# The density and volume per atom of crystals that contain molybdenum as calculated

The table below lists the density and volume per atom of 18 crystals that contain molybdenum, as I calculated them with MACE-MPA-0+D3(BJ) in MACE. The mean atomic mass is listed for reference and follows from the formula alone.

```
crystal     structure  density (g/cm³)  mean atomic mass (u)  volume per atom (Å³)
WMo3SeS7           Cm              5.9                  64.6                 18.10
W3MoSe2S6        P3m1              7.5                  83.1                 18.50
W3MoTe2Se6       P3m1              8.8                 114.7                 21.54
Mo4Se7S            Cm              6.7                  80.7                 19.91
WMoSe2S2           Pm              7.3                  83.6                 18.91
WMo3Se3S5        P3m1              6.5                  72.4                 18.60
WMoTe2S2         P3m1              7.9                  99.9                 20.93
Mo2TeS3          P3m1              6.0                  69.3                 19.21
Mo4Se7S           R3m              6.8                  80.7                 19.81
Mo2Se3S          P2/m              6.5                  76.8                 19.63
WMoSe2S2         P3m1              7.3                  83.6                 19.13
WMoS4            Pmmn              6.3                  68.0                 17.97
Mo2SeS3          C2/m              5.5                  61.2                 18.32
WMoSe4          P-3m1              8.0                  99.3                 20.48
W2Mo2TeSe7         Pm              8.2                 103.3                 20.97
WMoS4           P-3m1              6.3                  68.0                 17.86
WMoSeS3            Pm              6.8                  75.8                 18.39
WMoSeS3          P3m1              6.8                  75.8                 18.40
```

Where the mean atomic mass is higher, the volume per atom tends to be larger too. One deviation concerns W3MoSe2S6 and Mo2TeS3: with 83.1 u against 69.3 u, W3MoSe2S6 has the higher mean atomic mass, yet its volume per atom, 18.50 Å³, is smaller than the 19.21 Å³ of Mo2TeS3. For the crystals that contain sulfur, 15 in all, the volume per atom averages 18.91 Å³, while the others average 21.00 Å³.